This table covers 8 crystals that contain bismuth. For each crystal it gives the minimum optical phonon frequency, volume per atom and maximum zone-centre phonon frequency without LO shift. The values come from calculations with MACE-MPA-0, run in MACE 0.3.16.

```
crystal             min. optical phonon at Γ (cm⁻¹)  volume per atom (Å³)  max. phonon at Γ, no LO shift (cm⁻¹)
KHf2BiSe6 (P4/mmm)                           −74.38                 28.07                                238.23
Mg2In2HgBi (Pm)                               10.52                 25.68                                176.10
KTaBi2O6 (P4mm)                             −149.62                 15.60                                637.50
TaPb2BiO6 (I4/m)                            −120.64                 15.41                                730.96
AlBi3O6 (R3)                                  68.86                 14.71                                586.21
KHf2BiO6 (I-42m)                            −123.33                 13.78                                748.36
AlRuBi2O6 (R-3m)                            −173.95                 12.55                                639.99
La2Al3BiO9 (P-3m1)                          −143.21                 11.10                                736.85
```

No crystal in the table has a volume per atom above that of KHf2BiSe6, which is 28.07 Å³. None has a volume per atom below that of La2Al3BiO9, which is 11.10 Å³. Crystals with a higher maximum zone-centre phonon frequency without LO shift mostly have a smaller volume per atom. KHf2BiSe6 and Mg2In2HgBi form an exception. KHf2BiSe6 has the higher maximum zone-centre phonon frequency without LO shift of the two, with 238.23 cm⁻¹ against 176.10 cm⁻¹. Its volume per atom, however, is larger, with 28.07 Å³ against 25.68 Å³. Of the crystals in the table, 3 contain aluminium. For these, the volume per atom averages 12.79 Å³. For the rest, it averages 19.71 Å³.

The table lists imaginary phonon frequencies as negative numbers. Any negative entry therefore signals an imaginary mode. Such a mode tells us that the structure is not stable in this form.